**Exercise: change in volume per atom and distance to the site's neighbours across titanium-doped crystals**

Using MACE with MACE-MPA-0, change in volume per atom and distance to the site's neighbours were computed for 20 titanium-doped crystals, and these values make up the table below.

```
crystal     crystal structure                                                                defect  change in volume (%)  mean distance to neighbours (Å)
Bi2SeO2                I4/mmm                                            Ti-doped, cell of 25 atoms                -2.666                            1.957
SiGeO4                   Cmmm  Ti-doped, −2.25% biaxial strain in the (001) plane, cell of 24 atoms                 0.469                            1.908
ScNbCo2Sb2                R3m                                            Ti-doped, cell of 24 atoms                -1.245                            2.813
CaAl2O4                P2_1/m                                            Ti-doped, cell of 56 atoms                 1.202                            1.972
Hf5Si3N              P6_3/mcm                                            Ti-doped, cell of 36 atoms                -0.657                            2.697
NbIr                   P4/mmm                                            Ti-doped, cell of 32 atoms                -0.469                            2.824
NbB2                   P6/mmm                                            Ti-doped, cell of 24 atoms                -1.328                            2.441
VZn3               Cu3Au type                                            Ti-doped, cell of 32 atoms                 1.106                            2.736
ZnSnP2                  I-42d                                            Ti-doped, cell of 40 atoms                -0.827                            2.396
HfOs2                P6_3/mmc                                            Ti-doped, cell of 36 atoms                -0.469                            3.065
SiN2                     Pa-3                                            Ti-doped, cell of 48 atoms                 1.378                            2.021
YScInN3                  P3m1                                            Ti-doped, cell of 24 atoms                -1.522                            2.242
Ba2LaTaO6                 R-3                                            Ti-doped, cell of 40 atoms                -0.881                            2.011
KTaO3        cubic perovskite                                            Ti-doped, cell of 40 atoms                 0.138                            2.035
Hf5N5O2                  C2/m                                            Ti-doped, cell of 36 atoms                -1.019                            2.116
InNi2SbO6                  R3                                            Ti-doped, cell of 40 atoms                -0.861                            2.043
MnPt3              Cu3Au type                                            Ti-doped, cell of 32 atoms                 0.246                            2.772
WO3                    P4/ncc                                            Ti-doped, cell of 32 atoms                -0.198                            1.972
ScIn3S6                    R3                                            Ti-doped, cell of 40 atoms                -0.844                            2.495
Sc6TeO12                  R-3                                            Ti-doped, cell of 38 atoms                -1.136                            2.028
```

At the top of the range stands Ti-doped HfOs2, with a distance to the site's neighbours of 3.065 Å. At the bottom stands Ti-doped SiGeO4, with 1.908 Å. No clear connection between distance to the site's neighbours and change in volume per atom can be read from these values. For Ti-doped SiN2 the distance to the site's neighbours is 2.021 Å, for Ti-doped Sc6TeO12 it is 2.028 Å, nearly equal. Their change in volume per atom, however, is 1.378 % and -1.136 % respectively.